The table below lists the mean nearest-neighbour distance and density of states near the Fermi level of 12 films that contain nickel, calculated with PBE in VASP.

\begin{tabular}{lrrrr}
\hline
crystal & crystal structure & film & mean nearest-neighbour distance (Å) & DOS within 0.2 eV of the Fermi level (states/eV per atom) \\
\hline
LiNiO2(100) & C2/m & 7.2 Å & 1.8571 & 0.36 \\
NiPdSi2(100) & Pmn2\_1 & 11.9 Å & 2.3237 & 0.40 \\
CoNi2PtSi4(010) & – & 12 Å, Co at the surface & 2.2820 & 0.47 \\
NiAsSe(001) & P2\_13 & 8.8 Å & 2.3779 & 0.48 \\
NiGe(100) & – & 8 Å, Ge at the surface & 2.3807 & 0.56 \\
AlNi2Sb(100) & Pmn2\_1 & 5.8 Å & 2.4555 & 0.59 \\
ZrAlNi(10-10) & P-62m & 11.9 Å & 2.5574 & 0.72 \\
NiCuTeSe(10-10) & – & 7 Å, Se at the surface & 2.5486 & 0.81 \\
NiCuTe2(10-10) & – & 7 Å, Te at the surface & 2.5884 & 0.85 \\
FeNi(11-20) & R-3m & 6.3 Å & 2.4348 & 1.08 \\
Fe2Ni(110) & I4/mmm & 7.0 Å & 2.4567 & 1.10 \\
Ti4Ta5Ni6(110) & – & 11 Å, Ti at the surface & 2.5763 & 1.25 \\
\hline
\end{tabular}

As a general tendency, rather than a rule, the crystals with a larger mean nearest-neighbour distance are also those with a higher density of states near the Fermi level. Compared with FeNi(11-20), ZrAlNi(10-10) has the larger mean nearest-neighbour distance (2.5574 Å against 2.4348 Å) and nevertheless the lower density of states near the Fermi level (0.72 states/eV per atom against 1.08 states/eV per atom), contrary to the tendency. A further exception is found for NiCuTe2(10-10) and Fe2Ni(110). Although NiCuTe2(10-10) has the larger mean nearest-neighbour distance (2.5884 Å against 2.4567 Å), its density of states near the Fermi level of 0.85 states/eV per atom is lower than that of Fe2Ni(110), which is 1.10 states/eV per atom. A similar mean nearest-neighbour distance, 2.5884 Å for NiCuTe2(10-10) and 2.5763 Å for Ti4Ta5Ni6(110), does not imply a similar density of states near the Fermi level: the values are 0.85 states/eV per atom and 1.25 states/eV per atom.